Listed here are 8 point defects in crystals that contain tin with their maximum gap near the Fermi level, maximum shift of a host atom, defect formation energy and outward shift of the neighbours. The values were calculated with LDA, using SIESTA.

| crystal | crystal structure | defect | max. gap near the Fermi level (eV) | max. shift of a host atom (Å) | defect formation energy (eV) | mean outward shift of neighbours (Å) |
|---|---|---|---|---|---|---|
| Si7Sn | P-43m | Si-on-Sn antisite, cell of 32 atoms | 0.235 | 0.2 | 0.022 | -0.17 |
| SnS2 | CdI2 type | S-on-Sn antisite, cell of 27 atoms | 0.789 | 0.1 | 0.599 | -0.10 |
| K2SnO3 | Pnma | O vacancy (next to 1 Sn), cell of 23 atoms | 1.794 | 0.2 | 3.027 | -0.23 |
| SiSn3O8 | Cmmm | O vacancy (next to 3 Sn), cell of 23 atoms | 1.408 | 0.3 | 4.391 | -0.12 |
| Na4SnO3 | Cc | O vacancy (site 2 of 3), cell of 31 atoms | 1.235 | 0.2 | 4.739 | 0.08 |
| Si3SnO8 | Cmmm | O vacancy (next to 2 Si and 1 Sn), cell of 23 atoms | 2.800 | 0.6 | 5.197 | -0.10 |
| HfSnO4 | Cmmm | Sn-on-Hf antisite, cell of 24 atoms | 2.009 | 0.0 | 6.328 | 0.02 |
| SnO2 | P4_2/mnm | Sn vacancy, cell of 23 atoms | 0.904 | 0.1 | 6.797 | 0.04 |

As a rule, though not without exceptions, the crystals whose outward shift of the neighbours is larger also have the higher defect formation energy. One exception is the O vacancy in Na4SnO3: its outward shift of the neighbours of 0.08 Å is larger than the 0.02 Å of the Sn-on-Hf antisite in HfSnO4, but its defect formation energy, 4.739 eV, is lower than that of the Sn-on-Hf antisite in HfSnO4, 6.328 eV. Splitting the table gives a mean outward shift of the neighbours of -0.13 Å for the 3 crystals that contain silicon and of -0.04 Å for all others.

The defects are neutral, and their energies are for atoms exchanged with the pure elements.